# Platinum-doped crystals: gap between filled and empty levels and distance to the site's neighbours

Below are gap between filled and empty levels and distance to the site's neighbours for 10 platinum-doped crystals, as obtained from calculations with PBEsol in Quantum ESPRESSO 7.5.

```
crystal,crystal structure,defect,gap between filled and empty levels (eV),mean distance to neighbours (Å)
Cs2NiO2,I4/mmm,"Pt-doped, cell of 25 atoms",0.988,1.8407
PdF4,I4_1md,"Pt-doped, cell of 30 atoms",0.639,1.9428
LiNbO3,R3c,"Pt-doped, cell of 40 atoms",0.000,1.9770
Li3MnO2F2,Cmmm,"Pt-doped, cell of 32 atoms",0.188,1.9968
Rh2O3,R-3c,"Pt-doped, cell of 40 atoms",0.000,2.0702
AlInO2,P6_3/mmc,"Pt-doped, cell of 32 atoms",0.000,2.1032
ZrO2,P2_1/c,"Pt-doped, cell of 24 atoms",2.165,2.1580
NaHF2,R-3m,"Pt-doped, cell of 32 atoms",1.126,2.4611
Li2MgSi,P-43m,"Pt-doped, cell of 32 atoms",0.000,2.5716
Co3IrSi4,R3,"Pt-doped, cell of 32 atoms",0.000,2.6054
```

No clear relation between gap between filled and empty levels and distance to the site's neighbours is seen in this table. The 3 crystals that contain lithium have a mean gap between filled and empty levels of 0.063 eV. For the others the mean is 0.703 eV.